This table records the calculated formation energy, lattice parameter a and density for 12 crystals of the Cu3Au type. All calculations were done with SCAN in VASP.

```
crystal  formation energy (eV/atom)  a (Å)  density (g/cm³)
K3Sr                          0.113  6.531              1.2
Rb3Sr                         0.128  6.864              1.8
SrCa3                         0.015  5.672              1.9
Cs3Sr                         0.137  7.234              2.1
Fe3Ge                        -0.162  3.643              8.2
Ti3Hg                        -0.202  4.093              8.3
Nb3Ge                        -0.258  4.096              8.5
MgPd3                        -0.496  3.912              9.5
TiRh3                        -0.710  3.798             10.8
NbRh3                        -0.570  3.857             11.6
RhRu3                         0.093  3.754             12.7
HfRh3                        -0.827  3.885             13.8
```

Crystals with a higher density mostly had a smaller lattice parameter a. Against this tendency, HfRh3 had a higher density than Fe3Ge (13.8 g/cm³ against 8.2 g/cm³) but a lattice parameter a that was larger (3.885 Å against 3.643 Å).